For 19 crystals of four elements, the density of states near the Fermi level and net spin moment per atom were calculated with r2SCAN, using GPAW 26.7.0. The values are given in the table below. The crystal structures had been relaxed with PBE before these calculations.

\begin{tabular}{lrr}
\hline
crystal & DOS within 0.2 eV of the Fermi level (states/eV per atom) & net moment per atom (μB) \\
\hline
MnCoNiPd (Pmm2) & 0.523 & 1.70 \\
AlFeNiRu (F-43m) & 0.520 & 1.14 \\
AlFeAsN (P3m1) & 0.482 & 1.08 \\
MnGaPtOs (F-43m) & 0.499 & 1.02 \\
AlFeNiPt (F-43m) & 0.806 & 0.90 \\
Ga2Fe3Mo3C2 (P-4m2) & 0.687 & 0.63 \\
MnCu2SnS4 (I-42m) & 0.034 & 0.62 \\
La2MnCoO6 (Fm-3m) & 0.458 & 0.60 \\
NaCoCuS2 (P3m1) & 0.233 & 0.59 \\
FeCu2SnS4 (I-42m) & 0.075 & 0.50 \\
AlCoAgIr (F-43m) & 0.501 & 0.43 \\
Ce2AlCo2As (P4mm) & 1.222 & 0.41 \\
CoCu2SnS4 (I-42m) & 0.069 & 0.37 \\
YRu3SiSn (P-6m2) & 0.697 & 0.21 \\
LiCuPt2O6 (R32) & 0.347 & 0.20 \\
RbScCuN2 (P-4m2) & 0.175 & 0.19 \\
Ti3Co3Si2Ge (P-62m) & 0.595 & 0.15 \\
Cs2IrI3Cl3 (R3m) & 0.754 & 0.11 \\
TiAl2PbO6 (P-3m1) & 0.380 & 0.00 \\
\hline
\end{tabular}

Of the crystals listed, Ce2AlCo2As has the highest density of states near the Fermi level, at 1.222 states/eV per atom, and MnCu2SnS4 the lowest, at 0.034 states/eV per atom. Within this table, the density of states near the Fermi level gives no clear indication of the net spin moment per atom. Averaged over the 4 crystals that contain sulfur, the density of states near the Fermi level is 0.103 states/eV per atom, and averaged over the others, 0.576 states/eV per atom.